Calculated with PBE in GPAW 26.7.0, the maximum atomic spin moments of 9 crystals that contain manganese are collected in the table below. LDA was used beforehand to relax the crystal structures. The mean atomic mass is not a calculated result but follows from the formula.

<table>
<tr><th>crystal</th><th>structure</th><th>mean atomic mass (u)</th><th>max. spin moment of an atom (μB)</th></tr>
<tr><td>MnZn6Be6FeCo2</td><td>I-42m</td><td>42.19</td><td>1.980</td></tr>
<tr><td>MgMn2S4</td><td>spinel</td><td>37.49</td><td>1.975</td></tr>
<tr><td>MnS2</td><td>Pa-3</td><td>39.69</td><td>1.078</td></tr>
<tr><td>MnSiSb2</td><td>P3m1</td><td>81.64</td><td>3.225</td></tr>
<tr><td>MnZn3Be3Co</td><td>P-4m2</td><td>42.13</td><td>1.957</td></tr>
<tr><td>MnAu</td><td>CsCl type</td><td>125.95</td><td>3.582</td></tr>
<tr><td>Mn2Co4GeSb</td><td>R-3m</td><td>67.50</td><td>3.100</td></tr>
<tr><td>Mn2As</td><td>P4/nmm</td><td>61.60</td><td>2.324</td></tr>
<tr><td>MnSe2</td><td>Pa-3</td><td>70.96</td><td>1.144</td></tr>
</table>

The table shows a tendency for a higher mean atomic mass to go along with a larger maximum atomic spin moment. Not every pair follows this. For MnSe2, the mean atomic mass is higher than for MnZn6Be6FeCo2 (70.96 u against 42.19 u), but the maximum atomic spin moment is smaller (1.144 μB against 1.980 μB). With 3.582 μB, MnAu has the largest maximum atomic spin moment listed, while MnS2 has the smallest at 1.078 μB.